Density and degree of spin polarisation near the Fermi level for crystals that contain cobalt

For 20 crystals that contain cobalt, the table lists density and degree of spin polarisation near the Fermi level as calculated at the optB88-vdW level in SIESTA.

<table>
<tr><th>crystal</th><th>structure</th><th>density (g/cm³)</th><th>degree of spin polarisation (%)</th></tr>
<tr><td>Co2NiRu</td><td>P4/mmm</td><td>9.92</td><td>3</td></tr>
<tr><td>CoNiRu2</td><td>Cm</td><td>10.72</td><td>19</td></tr>
<tr><td>ZnCoSe2</td><td>P-4m2</td><td>5.33</td><td>21</td></tr>
<tr><td>CoCuSe2</td><td>P-4m2</td><td>5.84</td><td>32</td></tr>
<tr><td>MnCo2Ni</td><td>P4/mmm</td><td>8.91</td><td>37</td></tr>
<tr><td>NaCoCuS2</td><td>P3m1</td><td>4.09</td><td>42</td></tr>
<tr><td>TiCo2Ni</td><td>P4/mmm</td><td>8.06</td><td>43</td></tr>
<tr><td>CoCu</td><td>P3m1</td><td>8.99</td><td>54</td></tr>
<tr><td>Fe3Co3Pt2</td><td>Pmmm</td><td>12.03</td><td>60</td></tr>
<tr><td>FeCo2Ni</td><td>P4/mmm</td><td>8.74</td><td>61</td></tr>
<tr><td>CoNiPt2</td><td>Cm</td><td>15.61</td><td>61</td></tr>
<tr><td>CoNiCu2</td><td>Cm</td><td>9.03</td><td>63</td></tr>
<tr><td>CoNi2Sn</td><td>Heusler</td><td>9.17</td><td>64</td></tr>
<tr><td>FeCo3</td><td>Cu3Au type</td><td>8.75</td><td>65</td></tr>
<tr><td>FeCoO4</td><td>P2/m</td><td>4.98</td><td>71</td></tr>
<tr><td>CoNi</td><td>R-3m</td><td>9.04</td><td>72</td></tr>
<tr><td>CoNiCu</td><td>Imm2</td><td>8.98</td><td>74</td></tr>
<tr><td>Co2NiCu</td><td>P4/mmm</td><td>8.93</td><td>76</td></tr>
<tr><td>CoNiPd2</td><td>Cm</td><td>10.37</td><td>77</td></tr>
<tr><td>CoH2O2</td><td>P-3m1</td><td>3.98</td><td>100</td></tr>
</table>

I see no clear relation between degree of spin polarisation near the Fermi level and density in this table. Among the 12 entries that contain nickel, the density averages 9.79 g/cm³. The remaining crystals average 6.75 g/cm³. Of all entries, CoNiPt2 shows the highest density (15.61 g/cm³) and CoH2O2 the lowest (3.98 g/cm³).